Calculated volume per atom, density and band gap of crystals that contain magnesium

For 11 crystals that contain magnesium, the volume per atom, density and band gap were calculated in SIESTA at the optB88-vdW level and are listed in the table. The column for mean atomic mass is taken from the formula of each crystal rather than calculated.

| crystal | volume per atom (Å³) | density (g/cm³) | band gap (eV) | mean atomic mass (u) |
|---|---|---|---|---|
| Y2Mg3Zn5 (Amm2) | 20.1 | 4.779 | 0.00 | 58 |
| LiMgPdSn (F-43m) | 17.5 | 6.099 | 0.00 | 64 |
| MgS (wurtzite) | 23.4 | 2.002 | 3.43 | 28 |
| MgZn3S4 (P-43m) | 21.2 | 3.416 | 2.33 | 44 |
| Mg2SnO4 (spinel) | 11.8 | 4.650 | 1.77 | 33 |
| CaMgSn2 (P4/mmm) | 26.0 | 4.819 | 0.00 | 75 |
| Mg4PI5 (P-62m) | 35.7 | 3.545 | 1.22 | 76 |
| Mg2ZnCl6 (C2/m) | 21.7 | 2.781 | 4.71 | 36 |
| Mg3ZnS4 (P-43m) | 22.7 | 2.439 | 2.94 | 33 |
| Mg2OsH6 (Fm-3m) | 8.3 | 5.467 | 3.39 | 27 |
| MgZnS2 (P-4m2) | 22.0 | 2.907 | 2.60 | 38 |

Crystals with a higher mean atomic mass mostly have a smaller band gap. The tendency does not hold for Mg4PI5 and Y2Mg3Zn5. With a mean atomic mass of 76 u against 58 u, Mg4PI5 still has a band gap of 1.22 eV, which is larger than the 0.00 eV of Y2Mg3Zn5. Crystals that contain tin (3 of them) average 0.59 eV in band gap, compared with 2.58 eV for the remaining entries.